Crystals of space group I-4m2: shear modulus, elastic constant C12 and elastic constant C13

For 13 crystals of space group I-4m2, the shear modulus, elastic constant C12 and elastic constant C13 were calculated with PBEsol, using the unnamed code, and the results are collected in the following table.

```
crystal      shear modulus (GPa)  C12 (GPa)  C13 (GPa)
Hf2NbAlN4                 171.45     127.53        121
In2CuAsSe2                 23.36      31.84         50
SrNiAgAs2                  29.84      51.88         65
AlGa2In2N5                 80.50      60.82        136
ZnGaCuIr                   59.13     152.17        171
TaNb2VC4                  215.43     131.58        131
AlGa2In2P5                 41.33      32.30         59
TiWC                      108.29     134.31        137
Cu2AgRu                    38.10     183.17        160
AlGa2In2As5                34.32      26.23         48
Al3SbAs2                   35.01      27.54         49
Zr2HfAlN4                 172.99     119.60        115
TiGaAgRu                   34.32     197.01        138
```

On the whole, the crystals with the higher elastic constant C13 are also those with the higher elastic constant C12. Compare AlGa2In2N5 with Hf2NbAlN4. The elastic constant C13 is higher for AlGa2In2N5 (136 GPa, against 121 GPa), while the elastic constant C12 of AlGa2In2N5 is lower (60.82 GPa, against 127.53 GPa).